**Calculated maximum atomic spin moment and gap between filled and empty levels of point defects in crystals that contain boron**

Here I collect 10 point defects in crystals that contain boron together with their maximum atomic spin moment and gap between filled and empty levels. All values come from my own PBE calculations in CP2K 2026.2. Before these calculations, the structures had been relaxed with another method, namely PBEsol.

| crystal | crystal structure | defect | max. spin moment of an atom (μB) | gap between filled and empty levels (eV) |
|---|---|---|---|---|
| Al2BP3 | I-4m2 | P interstitial, cell of 31 atoms | 0.6 | 0.054 |
| AlBN2 | P3m1 | N vacancy (next to 1 Al and 3 B), cell of 35 atoms | 0.3 | 0.000 |
| LaB2ClO4 | P-1 | N-doped, cell of 32 atoms | 0.9 | 0.767 |
| BC2N | Pmm2 | N-on-B antisite, cell of 32 atoms | 0.9 | 0.000 |
| Sr2BBrN2 | R-3m | N vacancy, cell of 23 atoms | 0.3 | 0.000 |
| LaBN2 | P-1 | B interstitial, cell of 25 atoms | 0.4 | 0.112 |
| BaZrB2O6 | R-3 | V-doped, cell of 40 atoms | 1.1 | 0.399 |
| BN | – | Si-doped, sheet, cell of 32 atoms | 0.8 | 0.921 |
| GaBSbAs | R3m | Sb vacancy, cell of 27 atoms | 0.3 | 0.000 |
| LiBO2 | I-42d | 25% Zn | 0.2 | 0.000 |

As a rough rule, the larger the gap between filled and empty levels, the larger the maximum atomic spin moment, with some exceptions. Compare the B interstitial in LaBN2 and the N-on-B antisite in BC2N. The gap between filled and empty levels is 0.112 eV for the B interstitial in LaBN2 and 0.000 eV for the N-on-B antisite in BC2N, the maximum atomic spin moment 0.4 μB and 0.9 μB. Here the crystal with the larger gap between filled and empty levels has the smaller maximum atomic spin moment, contrary to the trend.